This table lists the electron mean free path at 300 K and c-axis product of resistivity and mean free path of 10 crystals of space group R-3m, as calculated with r2SCAN in the unnamed code. Mean atomic masses in the table follow from the formulas and are not results of the calculations.

| crystal | mean atomic mass (u) | electron mean free path at 300 K (nm) | c-axis product of resistivity and mean free path (×10⁻¹⁶ Ω m²) |
|---|---|---|---|
| RhIr | 148 | 7.01 | 3.848 |
| NiIr | 125 | 4.89 | 3.917 |
| Pd | 106 | 4.81 | 8.054 |
| Ta2Al3Co | 84 | 3.78 | 12.788 |
| Nb2GaC | 67 | 4.13 | 12.106 |
| Cu | 64 | 37.18 | 7.099 |
| Sc2AsSe | 61 | 8.09 | 18.278 |
| Sc2SeS | 50 | 3.82 | 34.869 |
| Sc2AsS | 49 | 7.89 | 13.547 |
| Sc2AsO | 45 | 1.75 | 12.451 |

As a rule, a larger c-axis product of resistivity and mean free path goes with a lower mean atomic mass in this table, though not in every case. One exception is Sc2AsSe: its c-axis product of resistivity and mean free path is larger than that of Sc2AsO (18.278 ×10⁻¹⁶ Ω m² against 12.451 ×10⁻¹⁶ Ω m²), yet its mean atomic mass is higher (61 u against 45 u). A further exception is Ta2Al3Co: its c-axis product of resistivity and mean free path of 12.788 ×10⁻¹⁶ Ω m² is larger than the 7.099 ×10⁻¹⁶ Ω m² of Cu, yet its mean atomic mass, 84 u, is higher than that of Cu (64 u).